# Formation energy and volume per atom of crystals that contain indium

This brief collects calculated values of formation energy and volume per atom for 8 crystals that contain indium. All calculations were done with r2SCAN+D3(BJ) in the unnamed plane-wave code.

```
crystal    structure  formation energy (eV/atom)  volume per atom (Å³)
LuYIn2O6        Imm2                      -2.765                 13.10
GaInO3           R-3                      -1.971                 11.04
Sc4In3N7        C2/m                      -1.278                 11.78
Al2InN3       Cmc2_1                      -1.159                 11.75
InS             C2/m                      -0.761                 23.61
GaIn2AsP2         Cc                      -0.396                 24.26
Ga2In3As5        R3m                      -0.368                 25.81
InGeTe3          R-3                      -0.269                 31.86
```

Crystals with a higher formation energy tend to have a larger volume per atom as well. For Al2InN3 and LuYIn2O6, the relation is reversed. The formation energy of Al2InN3 is higher (-1.159 eV/atom against -2.765 eV/atom), but its volume per atom is smaller (11.75 Å³ against 13.10 Å³). Of all entries, GaInO3 shows the smallest volume per atom, 11.04 Å³, while InGeTe3 shows the largest, 31.86 Å³.